# Density of states near the Fermi level and degree of spin polarisation near the Fermi level computed for crystals that contain iron

Below are density of states near the Fermi level and degree of spin polarisation near the Fermi level of 10 crystals that contain iron. All values were calculated with r2SCAN using Quantum ESPRESSO 7.5. Geometry relaxation was done separately, with PBEsol.

| crystal | structure | DOS within 0.2 eV of the Fermi level (states/eV per atom) | degree of spin polarisation (%) |
|---|---|---|---|
| Fe6CoPt | P4/mmm | 0.374 | 32.0 |
| MnFeNiPd | P4mm | 0.553 | 56.2 |
| FeCoNiPt | Pmmm | 0.573 | 48.4 |
| Fe2NiPt | P4/mmm | 0.585 | 52.4 |
| FeSi | P6_3/mmc | 0.627 | 45.5 |
| AlFe3C | Pm-3m | 0.648 | 53.6 |
| Fe3N | P-6m2 | 0.787 | 71.8 |
| Fe2CoNi | P4/mmm | 0.829 | 70.2 |
| FeNi | CsCl type | 1.217 | 76.8 |
| AlFe | CsCl type | 1.313 | 76.4 |

A higher density of states near the Fermi level tends to go with a higher degree of spin polarisation near the Fermi level in this set. FeSi and MnFeNiPd go against this: FeSi has the higher density of states near the Fermi level (0.627 states/eV per atom against 0.553 states/eV per atom), yet its degree of spin polarisation near the Fermi level is lower, 45.5 % against 56.2 %. Of all entries, FeNi reaches the highest degree of spin polarisation near the Fermi level (76.8 %), while Fe6CoPt has the lowest (32.0 %).